The table below lists the defect formation energy, maximum shift of a host atom and outward shift of the neighbours of 10 point defects in crystals that contain oxygen. All values were calculated with PBE in VASP.

| crystal | crystal structure | defect | defect formation energy (eV) | max. shift of a host atom (Å) | mean outward shift of neighbours (Å) |
|---|---|---|---|---|---|
| TaCrO4 | Cmmm | Ta-on-Cr antisite, −3% biaxial strain in the (001) plane, cell of 24 atoms | -0.6 | 0.10 | 0.013 |
| GaInO3 | R3c | In-on-Ga antisite, cell of 40 atoms | 0.9 | 0.15 | 0.115 |
| Mg5Zn2O7 | C2/m | Zn-on-Mg antisite (site 3 of 3), cell of 28 atoms | 2.9 | 0.03 | 0.030 |
| AlIn3O6 | R3 | In-on-Al antisite, cell of 40 atoms | 3.8 | 0.22 | 0.177 |
| HfTiO4 | P2_1 | O vacancy (site 4 of 4), cell of 23 atoms | 5.0 | 0.21 | 0.097 |
| SrTiO3 | cubic perovskite | Sr vacancy, cell of 39 atoms | 8.3 | 0.08 | 0.075 |
| ZrTi2Pb3O9 | Pmm2 | Ti vacancy, cell of 29 atoms | 12.4 | 1.11 | 0.336 |
| TaNbO5 | Pmm2 | Nb vacancy, cell of 27 atoms | 12.7 | 1.29 | -0.133 |
| ZrHf2TiO8 | C2/m | Hf vacancy, cell of 35 atoms | 16.4 | 0.36 | 0.164 |
| W3MoO12 | P4 | W vacancy (site 2 of 3), cell of 31 atoms | 17.8 | 0.23 | 0.053 |

Among these crystals, the Nb vacancy in TaNbO5 had the smallest outward shift of the neighbours (-0.133 Å) and the Ti vacancy in ZrTi2Pb3O9 the largest (0.336 Å). The values in the table gave no indication that the maximum shift of a host atom depended on the outward shift of the neighbours in a systematic way.